Using GPAW at the RPBE level, I obtained the formation energy, band gap and mean nearest-neighbour distance of 12 crystals that contain silicon, as listed below.

```
crystal    structure  formation energy (eV/atom)  band gap (eV)  mean nearest-neighbour distance (Å)
TiSi2O6         C222                      −2.661          4.025                                 1.67
MgSiO3           R3c                      −2.330          4.667                                 1.84
Si2GeSnO8       Cmm2                      −1.781          1.954                                 1.84
CdSiO3          R-3c                      −1.578          2.307                                 1.94
NiPtSi2         P4mm                      −0.442          0.000                                 2.39
YRe2SiB         Cmcm                      −0.436          0.000                                 2.28
SrSi2      CdI2 type                      −0.323          0.000                                 2.71
RuSi2       fluorite                      −0.197          0.000                                 2.47
HfSiC2          P3m1                      −0.101          0.946                                 2.00
SiGe2Sn        P-4m2                       0.078          0.000                                 2.54
Si5Sn           P3m1                       0.109          0.207                                 2.42
Si4GeC          P3m1                       0.358          0.000                                 2.21
```

In this table SrSi2 has the largest mean nearest-neighbour distance, 2.71 Å, and TiSi2O6 the smallest, 1.67 Å. In most cases, the crystal with the larger mean nearest-neighbour distance has the smaller band gap. Not every pair follows this. For Si5Sn the mean nearest-neighbour distance is 2.42 Å and for Si4GeC it is 2.21 Å, so Si5Sn has the larger mean nearest-neighbour distance, yet the band gap of Si5Sn, 0.207 eV, is larger than that of Si4GeC, 0.000 eV.